The following data cover 10 films that contain oxygen. Their mean nearest-neighbour distance and minimum direct gap were calculated with HSE06, using the unnamed code.

```
crystal,crystal structure,film,mean nearest-neighbour distance (Å),minimum direct gap (eV)
BeO(101),P4_2/mnm,4.6 Å,1.5149,6.923
SiO2(101),rutile,9.0 Å,1.6734,6.097
LaTaO4(110),Cmc2_1,11.4 Å,1.9828,5.629
ScHfTaO6(100),P4_2nm,9.6 Å,1.9495,5.336
CaMoO4(101),I4_1/a,14.2 Å,1.8600,5.227
ScVO4(001),I4_1/a,7.9 Å,1.7733,4.141
Li2O(311),antifluorite,5.5 Å,1.7647,3.541
SrZnO2(010),Pnma,8.3 Å,2.0241,2.954
LaBiTeO2(100),I4mm,6.1 Å,2.4366,0.708
Sr3SiO(001),Pnma,7.0 Å,2.5911,0.504
```

The mean nearest-neighbour distance ranges from 1.5149 Å for BeO(101) to 2.5911 Å for Sr3SiO(001). The mean nearest-neighbour distances and minimum direct gaps broadly run in opposite directions: crystals with a larger mean nearest-neighbour distance mostly show a smaller minimum direct gap. Compare LaTaO4(110) with Li2O(311): the mean nearest-neighbour distance is 1.9828 Å for LaTaO4(110) and 1.7647 Å for Li2O(311), so larger for LaTaO4(110), whereas the minimum direct gap of LaTaO4(110), 5.629 eV, is larger than that of Li2O(311), 3.541 eV. ScHfTaO6(100) and ScVO4(001) likewise break the trend. The mean nearest-neighbour distance of ScHfTaO6(100) is larger, at 1.9495 Å compared with 1.7733 Å, whereas its minimum direct gap is larger: 5.336 eV against 4.141 eV for ScVO4(001).